# Calculated volume per atom and density of crystals that contain aluminium

The table below lists the volume per atom and density of 10 crystals that contain aluminium, as calculated with r2SCAN in VASP.

| crystal | volume per atom (Å³) | density (g/cm³) |
|---|---|---|
| Al4Sb3N (Cm) | 23.462 | 4.310 |
| GaAlP2 (Pmc2_1) | 20.378 | 3.232 |
| AlRu2Mo (Heusler) | 14.075 | 9.588 |
| Al6CuRu2 (C2/m) | 13.785 | 5.723 |
| NbAlSiC (R3m) | 13.243 | 5.015 |
| TaAlSiC (R3m) | 13.145 | 7.833 |
| Al6CoNi4Pt (P4/mmm) | 12.114 | 7.433 |
| AlNiCu3 (Cm) | 11.921 | 7.697 |
| ScAlIn2O6 (Cm) | 11.882 | 5.556 |
| Sc2TiAlO6 (P4/mmm) | 10.285 | 4.210 |

Comparing the volume per atom with the density across the table reveals no consistent pattern. Density follows directly from the mean atomic mass and the volume per atom, as their quotient. Taking the mass in u and the volume in Å³, one multiplies by 1.6605 to obtain g/cm³. With a volume per atom of 13.243 Å³, NbAlSiC closely matches TaAlSiC (13.145 Å³), but the density of NbAlSiC, 5.015 g/cm³, is clearly distinct from the 7.833 g/cm³ of TaAlSiC.